UPET 0.3.1 was used to calculate the bulk modulus, shear modulus and volume per atom of 17 crystals that contain arsenic with PET-OMat-S, and the results were entered in the table. Unlike the other columns, the mean atomic mass was derived from the formula rather than calculated.

```
crystal               bulk modulus (GPa)  mean atomic mass (u)  shear modulus (GPa)  volume per atom (Å³)
Ta3Si4As2 (C222)                  162.48                  89.4                   97                 15.43
Fe3NiSbAs7 (Pm)                   121.39                  72.7                   75                 16.18
Nb4AsP3 (C2)                      177.94                  67.4                  100                 16.60
LaMn2Ir2As12 (C2/m)               119.14                  90.1                   95                 18.22
InBAsP (Ima2)                      82.63                  57.9                   42                 19.40
CdGeAsN (P3m1)                     65.79                  68.5                   30                 20.18
Cu2AuAsSe4 (P-42m)                 60.04                  89.4                   11                 23.59
AlGa5As6 (C222)                    60.49                  68.8                   39                 23.77
Al2Ga3SbAs3P (Cm)                  60.04                  64.1                   38                 24.31
AlGaInAs3 (Pc)                     56.99                  72.7                   33                 25.51
AlGaIn2As3P (Pmm2)                 57.45                  72.8                   32                 25.71
Al3In3As5P (P3m1)                  57.96                  69.2                   32                 25.92
MgCdGe2As4 (I-4)                   50.13                  72.7                   26                 25.95
In3AsP2 (C222)                     54.02                  80.2                   29                 27.48
Al2Ga2Sb3As (Fmm2)                 49.82                  79.2                   31                 28.43
Ga4In4Bi3SbAs4 (R3m)               41.29                 111.7                   23                 31.10
GaIn7Sb7As (Cm)                    38.12                 112.5                   19                 34.75
```

Crystals with a higher shear modulus tended to have a higher bulk modulus as well. An exception was Al2Ga2Sb3As: its shear modulus of 31 GPa was higher than the 11 GPa of Cu2AuAsSe4, yet its bulk modulus, 49.82 GPa, was lower than that of Cu2AuAsSe4, 60.04 GPa. No crystal in the table exceeded Nb4AsP3 in shear modulus, which came to 100 GPa, and none fell below Cu2AuAsSe4, at 11 GPa.